Table of bulk modulus, mean nearest-neighbour distance, band gap and formation energy for crystals that contain sulfur

The table lists the bulk modulus, mean nearest-neighbour distance, band gap and formation energy of 10 crystals that contain sulfur, as calculated with BEEF-vdW in VASP. Calculations of this sort leave open whether all these crystals can be made. Some of them have so far existed only on paper.

```
crystal,structure,bulk modulus (GPa),mean nearest-neighbour distance (Å),band gap (eV),formation energy (eV/atom)
Pt4Se3S,Pm-3m,119.32,2.640,0.000,0.024
TiZnCu2Se2S2,Fmm2,63.24,2.354,0.386,-0.697
MgSnPbS3,P3m1,56.82,2.825,0.436,-0.821
BaSrCu2S2F2,P4mm,56.37,2.496,1.683,-2.164
InCuSeS,Pmm2,54.18,2.436,0.000,-0.479
TlCuS2,P-4m2,50.55,2.424,0.000,-0.244
Pb2SeS3,Fmm2,47.09,2.488,0.163,-0.378
InAgS2,I-42d,46.95,2.539,0.488,-0.484
Mg2Al2Te2S3,P-3m1,22.92,2.450,2.383,-1.040
AgHgSCl,Pmma,20.24,2.548,1.441,-0.376
```

For the 4 crystals that contain selenium, the band gap averages 0.137 eV. The other crystals average 1.072 eV. In most cases, the crystals with a larger band gap are those with a lower formation energy. An exception is found in AgHgSCl and TiZnCu2Se2S2: although the band gap of AgHgSCl is larger (1.441 eV against 0.386 eV), its formation energy is higher than that of TiZnCu2Se2S2 (-0.376 eV/atom against -0.697 eV/atom).